## Table of formation energy and minimum direct gap for crystals that contain tellurium

For 7 crystals that contain tellurium, the table gives the formation energy and minimum direct gap as calculated with rVV10 in VASP. The column for mean atomic mass comes from the formula alone. Whether all of these crystals can be made remains open, since calculations of this kind do not show it. Some exist only on paper.

```json
[
  {"crystal": "TeH3C4", "structure": "P2_1/c", "mean atomic mass (u)": 22.3, "formation energy (eV/atom)": 0.1557, "minimum direct gap (eV)": 1.75},
  {"crystal": "WMoTe4", "structure": "Pmmn", "mean atomic mass (u)": 131.7, "formation energy (eV/atom)": -0.0692, "minimum direct gap (eV)": 0.83},
  {"crystal": "W4Te7Se", "structure": "Pm", "mean atomic mass (u)": 142.3, "formation energy (eV/atom)": -0.0157, "minimum direct gap (eV)": 0.78},
  {"crystal": "In2Bi2Te3S3", "structure": "Pm", "mean atomic mass (u)": 112.7, "formation energy (eV/atom)": -0.3510, "minimum direct gap (eV)": 0.52},
  {"crystal": "InGeBi3Te7", "structure": "P3m1", "mean atomic mass (u)": 142.3, "formation energy (eV/atom)": -0.2010, "minimum direct gap (eV)": 0.50},
  {"crystal": "PbBi2Te2S2", "structure": "R-3m", "mean atomic mass (u)": 134.9, "formation energy (eV/atom)": -0.4335, "minimum direct gap (eV)": 0.27},
  {"crystal": "ScGeSbTe4", "structure": "R3m", "mean atomic mass (u)": 107.1, "formation energy (eV/atom)": -0.2786, "minimum direct gap (eV)": 0.19}
]
```

- Most crystals that have a higher formation energy also show a larger minimum direct gap.
- One departure is seen for W4Te7Se, whose formation energy of -0.0157 eV/atom is higher than the -0.0692 eV/atom of WMoTe4, while its minimum direct gap of 0.78 eV is smaller than the 0.83 eV of WMoTe4.
- The 3 crystals that contain bismuth have a mean minimum direct gap of 0.43 eV, the others one of 0.89 eV.
- The minimum direct gap ranges from 0.19 eV for ScGeSbTe4 to 1.75 eV for TeH3C4.